The minimum optical phonon frequency, mean nearest-neighbour distance and maximum zone-centre phonon frequency without LO shift tabulated here were calculated for 15 crystals of space group I4mm. The calculations used MACE-MPA-0 and were run in MACE.

```
crystal    min. optical phonon at Γ (cm⁻¹)  mean nearest-neighbour distance (Å)  max. phonon at Γ, no LO shift (cm⁻¹)
Ca3HfTiO7                           -144.9                                 2.08                                   764
SrCaIrO4                             -25.8                                 2.10                                   722
Sr3NbGaO7                             61.4                                 2.11                                   716
TiTa3VC5                              91.1                                 2.16                                   694
BaSn2PbO6                            -59.9                                 2.21                                   660
HfTaNbC3                             124.4                                 2.24                                   632
SrLaGaO4                              73.8                                 2.12                                   597
SrCaTiO4                             -29.4                                 2.08                                   581
ZrTiMoN3                             100.7                                 2.11                                   545
CuSnO2                               133.2                                 2.12                                   466
TaVS5                                -94.0                                 2.25                                   446
Ag6PbO5                              -43.6                                 2.24                                   401
CaRu2AsP                             118.0                                 2.52                                   309
CoNi2Mo2                              72.4                                 2.51                                   232
AlAgSn                               -33.2                                 2.90                                   169
```

Comparing BaSn2PbO6 with Ag6PbO5 shows that similar mean nearest-neighbour distances (2.21 Å, 2.24 Å) can coexist with quite different maximum zone-centre phonon frequencies without LO shift (660 cm⁻¹, 401 cm⁻¹). On balance, a larger mean nearest-neighbour distance goes with a lower maximum zone-centre phonon frequency without LO shift in this set.

An exception is TiTa3VC5 compared with SrCaTiO4: although the mean nearest-neighbour distance of TiTa3VC5 is larger (2.16 Å against 2.08 Å), its maximum zone-centre phonon frequency without LO shift is higher (694 cm⁻¹ against 581 cm⁻¹). BaSn2PbO6 and ZrTiMoN3 also run against the tendency, in that the larger mean nearest-neighbour distance belongs to BaSn2PbO6 (2.21 Å, against 2.11 Å for ZrTiMoN3), while the maximum zone-centre phonon frequency without LO shift of BaSn2PbO6, 660 cm⁻¹, is higher than the 545 cm⁻¹ found for ZrTiMoN3. By convention, imaginary phonon frequencies are reported here as negative numbers. Their presence indicates that the structure is unstable in the form considered.